## The change in volume per atom and distance to the site's neighbours of point defects in crystals that contain indium

The table below lists the change in volume per atom and distance to the site's neighbours of 12 point defects in crystals that contain indium. All values were calculated with r2SCAN in the unnamed code.

```
crystal     crystal structure                      defect  change in volume (%)  mean distance to neighbours (Å)
ScInN2                   P3m1                    16.7% Ti                  -1.9                            1.940
In4CuAg                  I422                    12.5% Mg                   0.3                            2.892
GaInCu2Te4                I-4  Ge-doped, cell of 32 atoms                   0.8                            2.771
In3Au4Sn3                P3m1                      25% Pt                  -2.7                            2.776
TaInO4                   P2/c                    12.5% Zn                  -0.7                            2.114
In2Pt            antifluorite                    12.5% Sn                   3.2                            2.981
GaIn2P3                  P3m1                    16.7% Si                   1.4                            2.525
In                        bcc  Ag-doped, cell of 32 atoms                  -1.2                            3.046
InCuSe2                 I-42d                       25% W                   5.7                            2.395
InCu7O4                  C2/m   N-doped, cell of 24 atoms                  -1.8                            1.813
InAs                 wurtzite  Cd-doped, cell of 36 atoms                  -0.2                            2.636
In7SbAs6                I-4m2                    14.3% Sn                   2.0                            2.753
```

If you compare the change in volume per atom with the distance to the site's neighbours, no clear pattern shows up in this table. The largest distance to the site's neighbours belongs to Ag-doped In (3.046 Å), and the smallest to N-doped InCu7O4 (1.813 Å).